**Young's modulus, density and bulk modulus of crystals that contain silver**

The table below lists Young's modulus, density and bulk modulus for 14 crystals that contain silver, calculated with PET-OMAD-S+D3(BJ) in UPET.

| crystal | Young's modulus (GPa) | density (g/cm³) | bulk modulus (GPa) |
|---|---|---|---|
| GaAg2BTe4 (I-4) | 49.89 | 6.5 | 61 |
| GaAg2BTeSe3 (P1) | 56.54 | 6.4 | 60 |
| Mg2AlAgS4 (I-42m) | 52.05 | 3.1 | 67 |
| Ca3Ag3Sb2As (P-62m) | 96.21 | 6.5 | 67 |
| Rb2LuAgI6 (Fm-3m) | 15.47 | 5.2 | 24 |
| BaAg2S2 (P-3m1) | 50.98 | 6.3 | 67 |
| CsRbAgSbCl6 (F-43m) | 30.87 | 3.9 | 33 |
| YAgSe2 (P3m1) | 41.37 | 6.1 | 66 |
| Li5AgCl6 (C2/m) | 56.90 | 3.0 | 43 |
| CaMgAlAgS4 (I-4) | 28.33 | 3.0 | 61 |
| AlAgSi2N4 (I-4) | 247.21 | 5.0 | 221 |
| Ca3Ag3SbAsP (P-6) | 109.43 | 6.2 | 74 |
| InCd2AgSe4 (I-42m) | 37.54 | 5.9 | 57 |
| InAgW2O8 (P2) | 119.28 | 8.2 | 138 |

As a tendency, the crystals whose Young's modulus is higher also show a higher bulk modulus. Compared with YAgSe2, Li5AgCl6 has a higher Young's modulus, 56.90 GPa against 41.37 GPa. Its bulk modulus, however, is lower: 43 GPa against 66 GPa. Among these crystals the Young's modulus is highest for AlAgSi2N4 (247.21 GPa) and lowest for Rb2LuAgI6 (15.47 GPa).